## Table of band gap, density and effective hole mass for a set of crystals of space group R3

Calculations with PBEsol in the unnamed plane-wave code have now been completed for 14 crystals of space group R3, and the table presents the resulting band gap, density and effective hole mass.

```json
[
  {"crystal": "LaSc2BiO6", "band gap (eV)": 3.0, "density (g/cm³)": 6.654, "hole mass (mₑ)": 9.1},
  {"crystal": "HfZn2SiO6", "band gap (eV)": 3.4, "density (g/cm³)": 7.241, "hole mass (mₑ)": 3.0},
  {"crystal": "MgZnGe2O6", "band gap (eV)": 3.0, "density (g/cm³)": 5.575, "hole mass (mₑ)": 2.2},
  {"crystal": "ScGaIn2O6", "band gap (eV)": 2.4, "density (g/cm³)": 6.314, "hole mass (mₑ)": 1.9},
  {"crystal": "MgTiZnSnO6", "band gap (eV)": 2.8, "density (g/cm³)": 5.391, "hole mass (mₑ)": 1.5},
  {"crystal": "ScAl2SbO6", "band gap (eV)": 2.7, "density (g/cm³)": 5.112, "hole mass (mₑ)": 1.5},
  {"crystal": "TiMn3O6", "band gap (eV)": 0.4, "density (g/cm³)": 5.106, "hole mass (mₑ)": 1.1},
  {"crystal": "La2MgHfO6", "band gap (eV)": 4.3, "density (g/cm³)": 7.398, "hole mass (mₑ)": 1.1},
  {"crystal": "Lu4Y2O9", "band gap (eV)": 4.1, "density (g/cm³)": 8.872, "hole mass (mₑ)": 0.9},
  {"crystal": "Ga5InN6", "band gap (eV)": 1.3, "density (g/cm³)": 6.317, "hole mass (mₑ)": 0.4},
  {"crystal": "Si13C", "band gap (eV)": 0.6, "density (g/cm³)": 2.454, "hole mass (mₑ)": 0.3},
  {"crystal": "Si13Sn", "band gap (eV)": 0.5, "density (g/cm³)": 2.750, "hole mass (mₑ)": 0.2},
  {"crystal": "SrCa2Ga3Ge3H3", "band gap (eV)": 0.3, "density (g/cm³)": 4.727, "hole mass (mₑ)": 0.2},
  {"crystal": "Sr2CaGa3Ge3H3", "band gap (eV)": 0.4, "density (g/cm³)": 4.952, "hole mass (mₑ)": 0.2}
]
```

Among all entries, the band gap is largest for La2MgHfO6, with 4.3 eV, and smallest for SrCa2Ga3Ge3H3, with 0.3 eV. In general, the higher the density, the larger the band gap, with some exceptions.

The comparison of Ga5InN6 with MgTiZnSnO6 runs against this tendency. Although the density of Ga5InN6 is higher, at 6.317 g/cm³ compared with 5.391 g/cm³, its band gap of 1.3 eV is smaller than the 2.8 eV of MgTiZnSnO6. The tendency is not followed by TiMn3O6 and Si13C either. For TiMn3O6 the density is 5.106 g/cm³ and for Si13C it is 2.454 g/cm³, so that TiMn3O6 has the higher density. Its band gap, however, is smaller: 0.4 eV for TiMn3O6 against 0.6 eV for Si13C.